### Notes on volume per atom and Fermi velocity in crystals that contain molybdenum

Below are 13 crystals that contain molybdenum with their volume per atom and Fermi velocity. All values were calculated in GPAW 26.7.0 at the PBE level.

```json
[
  {"crystal": "AgMo (Cmmm)", "volume per atom (Å³)": 16.43, "mean Fermi velocity (×10⁵ m/s)": 5.58},
  {"crystal": "Ta2OsMo (Heusler)", "volume per atom (Å³)": 16.42, "mean Fermi velocity (×10⁵ m/s)": 5.19},
  {"crystal": "ReMoP2 (P-3m1)", "volume per atom (Å³)": 14.44, "mean Fermi velocity (×10⁵ m/s)": 5.10},
  {"crystal": "HfMoCN (R3m)", "volume per atom (Å³)": 11.22, "mean Fermi velocity (×10⁵ m/s)": 5.00},
  {"crystal": "NbMoN2 (Pmm2)", "volume per atom (Å³)": 10.49, "mean Fermi velocity (×10⁵ m/s)": 4.38},
  {"crystal": "HfMoSi (P3m1)", "volume per atom (Å³)": 17.97, "mean Fermi velocity (×10⁵ m/s)": 3.92},
  {"crystal": "TiMoN2 (P-3m1)", "volume per atom (Å³)": 9.88, "mean Fermi velocity (×10⁵ m/s)": 3.56},
  {"crystal": "CoNiMo (I4mm)", "volume per atom (Å³)": 12.40, "mean Fermi velocity (×10⁵ m/s)": 3.15},
  {"crystal": "Ti2AlMo (Heusler)", "volume per atom (Å³)": 16.03, "mean Fermi velocity (×10⁵ m/s)": 3.09},
  {"crystal": "Al3Mo (I4/mmm)", "volume per atom (Å³)": 15.21, "mean Fermi velocity (×10⁵ m/s)": 3.00},
  {"crystal": "FeMoP2 (P-3m1)", "volume per atom (Å³)": 13.29, "mean Fermi velocity (×10⁵ m/s)": 2.90},
  {"crystal": "CoNiCuMo (I-4m2)", "volume per atom (Å³)": 12.12, "mean Fermi velocity (×10⁵ m/s)": 2.72},
  {"crystal": "Ti2Mo (P-3m1)", "volume per atom (Å³)": 16.31, "mean Fermi velocity (×10⁵ m/s)": 2.68}
]
```

Of all entries, AgMo shows the highest Fermi velocity (5.58 ×10⁵ m/s) and Ti2Mo the lowest (2.68 ×10⁵ m/s). Between the volume per atom and the Fermi velocity there is no clear connection in this set.